# Calculated values of volume per atom, minimum optical phonon frequency and maximum zone-centre phonon frequency without LO shift across crystals that contain arsenic

The table that follows reports the volume per atom, minimum optical phonon frequency and maximum zone-centre phonon frequency without LO shift of 8 crystals that contain arsenic, each calculated with GFN1-xTB in tblite.

| crystal | structure | volume per atom (Å³) | min. optical phonon at Γ (cm⁻¹) | max. phonon at Γ, no LO shift (cm⁻¹) |
|---|---|---|---|---|
| B4SbAsP2 | Pmm2 | 13.3 | 115.2 | 743.00 |
| Al8As5P3 | P2 | 21.5 | 69.2 | 405.34 |
| Al3In2AsP4 | R3m | 23.4 | 27.4 | 424.16 |
| AlGa5As5P | Pm | 23.4 | 45.4 | 364.34 |
| Ga4SbAsP4 | R3m | 23.7 | -36.4 | 339.65 |
| Ga7SbAs6 | I-4m2 | 24.8 | 28.3 | 243.77 |
| In4AsP3 | P-4m2 | 26.9 | 34.1 | 348.96 |
| In3AsP2 | I-4m2 | 27.0 | 36.7 | 338.93 |

The largest volume per atom in the table belongs to In3AsP2 (27.0 Å³), and the smallest belongs to B4SbAsP2 (13.3 Å³). As a rule, though not without exceptions, a higher maximum zone-centre phonon frequency without LO shift goes along with a smaller volume per atom in this set. An exception is Al3In2AsP4: its maximum zone-centre phonon frequency without LO shift is higher than that of Al8As5P3 (424.16 cm⁻¹ against 405.34 cm⁻¹), yet its volume per atom is larger (23.4 Å³ against 21.5 Å³). For the 3 crystals that contain indium, the mean volume per atom comes to 25.8 Å³, against 21.3 Å³ for all others. In the phonon table, negative frequencies stand for imaginary modes, which indicate that the structure is not stable in this form.